For 10 crystals that contain nitrogen, the mean nearest-neighbour distance and density were calculated with vdW-DF-cx using SIESTA. The results are tabulated below. The mean atomic mass was added from the formula and did not come from the calculations.

| crystal | structure | mean nearest-neighbour distance (Å) | mean atomic mass (u) | density (g/cm³) |
|---|---|---|---|---|
| Ti3SnN4Cl4 | Cmm2 | 2.1542 | 38.3 | 3.635 |
| GaAl3N4 | P3m1 | 1.9129 | 25.8 | 3.943 |
| RbVCuN2 | P-4m2 | 2.1697 | 45.6 | 4.760 |
| Ge3N4 | I-43d | 1.8765 | 39.1 | 5.649 |
| TaNb3N4O4 | Cm | 1.9466 | 48.3 | 5.931 |
| ZnGeN2 | Pna2_1 | 1.9181 | 41.5 | 5.953 |
| Ga2InN3 | P3m1 | 1.9888 | 49.4 | 6.261 |
| In5AsN4 | R3m | 2.2262 | 70.5 | 6.447 |
| ZrN | NiAs type | 2.3197 | 52.6 | 7.037 |
| Zr2Hf5N7 | C2/m | 2.2489 | 83.8 | 11.943 |

Of the crystals in the table, Zr2Hf5N7 had the highest density (11.943 g/cm³) and Ti3SnN4Cl4 the lowest density (3.635 g/cm³). In most cases, a crystal with a higher mean atomic mass also showed a higher density. Against this tendency, the density of Ti3SnN4Cl4 (3.635 g/cm³) was lower than that of GaAl3N4 (3.943 g/cm³), even though Ti3SnN4Cl4 had the higher mean atomic mass (38.3 u against 25.8 u). Although the atoms of Ti3SnN4Cl4 were heavier on average, it was the less dense of the two. Its volume per atom was 17.5 Å³, compared with 10.9 Å³ for GaAl3N4, and density is mean atomic mass divided by volume per atom. That explained it fully.

Not all of these crystals have necessarily been made. Some exist only on paper, and the calculations did not decide the question.